Listed here are 7 crystals with the rock-salt structure with their density of states near the Fermi level and Drude plasma energy, each obtained from a WC calculation in FLEUR. Before these calculations, all structures were relaxed with PBE.

```json
[
  {"crystal": "ScSb", "DOS within 0.2 eV of the Fermi level (states/eV per atom)": 0.184, "Drude plasma energy (eV)": 2.8},
  {"crystal": "ScS", "DOS within 0.2 eV of the Fermi level (states/eV per atom)": 0.540, "Drude plasma energy (eV)": 6.5},
  {"crystal": "LuS", "DOS within 0.2 eV of the Fermi level (states/eV per atom)": 0.428, "Drude plasma energy (eV)": 7.1},
  {"crystal": "YSb", "DOS within 0.2 eV of the Fermi level (states/eV per atom)": 0.146, "Drude plasma energy (eV)": 2.5},
  {"crystal": "YP", "DOS within 0.2 eV of the Fermi level (states/eV per atom)": 0.111, "Drude plasma energy (eV)": 2.3},
  {"crystal": "ScSe", "DOS within 0.2 eV of the Fermi level (states/eV per atom)": 0.639, "Drude plasma energy (eV)": 5.9},
  {"crystal": "ScAs", "DOS within 0.2 eV of the Fermi level (states/eV per atom)": 0.138, "Drude plasma energy (eV)": 2.9}
]
```

Where the density of states near the Fermi level is higher, the Drude plasma energy is usually higher too. The trend does not hold for ScSe and LuS. Although ScSe has the higher density of states near the Fermi level (0.639 states/eV per atom against 0.428 states/eV per atom), its Drude plasma energy is lower: 5.9 eV against 7.1 eV. The highest density of states near the Fermi level in the table belongs to ScSe, at 0.639 states/eV per atom, and the lowest to YP, at 0.111 states/eV per atom.